**Calculated values of volume per atom, density and density of states near the Fermi level across crystals of two elements**

We report the volume per atom, density and density of states near the Fermi level of 10 crystals of two elements. Every value results from a calculation with revPBE in the unnamed plane-wave code.

```
crystal   structure  volume per atom (Å³)  density (g/cm³)  DOS within 0.2 eV of the Fermi level (states/eV per atom)
TaAu7         Im-3m                  18.3            17.66                                                        1.5
FeIr3    Cu3Au type                  14.2            18.54                                                        1.2
ZnPb3         Fm-3m                  29.6             9.64                                                        0.5
NbAu7         Im-3m                  18.4            16.63                                                        1.5
NbO2         rutile                  12.1             5.70                                                        0.5
ZrIr3    Cu3Au type                  15.9            17.46                                                        0.7
ScIr3    Cu3Au type                  15.5            16.65                                                        1.1
FeAu7         Im-3m                  17.8            16.68                                                        0.8
WO2          rutile                  11.4            10.50                                                        0.3
ZnPb3      P6_3/mmc                  29.4             9.69                                                        0.5
```

A higher density mostly goes with a higher density of states near the Fermi level in this set. The trend does not hold for ZrIr3 and NbAu7. Although the density of ZrIr3 is higher (17.46 g/cm³ against 16.63 g/cm³), its density of states near the Fermi level is lower (0.7 states/eV per atom against 1.5 states/eV per atom). With almost equal density, 17.66 g/cm³ for TaAu7 and 17.46 g/cm³ for ZrIr3, the two crystals still differ clearly in density of states near the Fermi level: 1.5 states/eV per atom against 0.7 states/eV per atom. The 3 crystals that contain gold have a mean density of states near the Fermi level of 1.3 states/eV per atom, and the remaining ones a mean density of states near the Fermi level of 0.7 states/eV per atom.